For 9 crystals of space group P2_1, the band gap and formation energy were calculated with PBEsol using GPAW, and the results are collected below. The listed mean atomic mass derives from composition alone, not from the calculations.

```
crystal    band gap (eV)  mean atomic mass (u)  formation energy (eV/atom)
SiAsPO7             3.20                  24.6                      -1.879
PdMoGe2             0.00                  86.9                      -0.294
CoNiSi2             0.00                  43.4                      -0.617
Re2SiGe             0.00                 118.3                      -0.124
YTaO4               3.08                  55.6                      -3.275
Cd3Te3O10           2.08                  55.0                      -1.124
Cd3S3O10            3.44                  37.1                      -1.304
Cd3Se3O10           3.18                  45.9                      -0.979
Na3PSe2S2           1.41                  40.3                      -0.825
```

A higher formation energy mostly goes with a smaller band gap, though not in every case. Cd3S3O10 runs against this trend: its formation energy is higher than that of YTaO4 (-1.304 eV/atom against -3.275 eV/atom), yet its band gap is larger (3.44 eV against 3.08 eV). Grouping the crystals by whether they contain oxygen gives a mean band gap of 3.00 eV for the 5 that do and 0.35 eV for the others. Measured band gaps are usually larger than those obtained with PBEsol.